Listed below are 10 crystals of space group P2/m that contain nitrogen together with their transverse speed of sound, lattice parameter b, bulk modulus and lattice parameter a. These values were obtained from PET-OMat-S+D3(BJ) calculations in UPET 0.3.1.

```
crystal	transverse speed of sound (km/s)	b (Å)	bulk modulus (GPa)	a (Å)
Sc5AlN6	6.006	3.12	213	5.4186
Sc7InN8	5.426	3.19	201	5.5114
Sc3AlIn2N6	4.771	3.16	194	5.5028
Y2ScAlN4	4.694	3.24	183	5.6296
YAl2InN4	4.569	3.14	200	5.3362
YSc2InN4	4.492	3.28	184	5.6264
Y3Sc2InN6	4.410	3.34	172	5.7524
YScAlInN4	4.281	3.23	187	5.4230
ScAlIn2N4	4.114	3.18	199	5.4774
Sc2AlIn3N6	4.109	3.20	184	5.5331
```

In general, crystals with a larger lattice parameter b have a lower bulk modulus, although the relation is not strict. The tendency is not followed by Sc7InN8 and Sc3AlIn2N6. Here Sc7InN8 has the larger lattice parameter b, 3.19 Å compared with 3.16 Å, while its bulk modulus of 201 GPa is higher than the value of 194 GPa for Sc3AlIn2N6. The bulk modulus ranges from 172 GPa for Y3Sc2InN6 to 213 GPa for Sc5AlN6.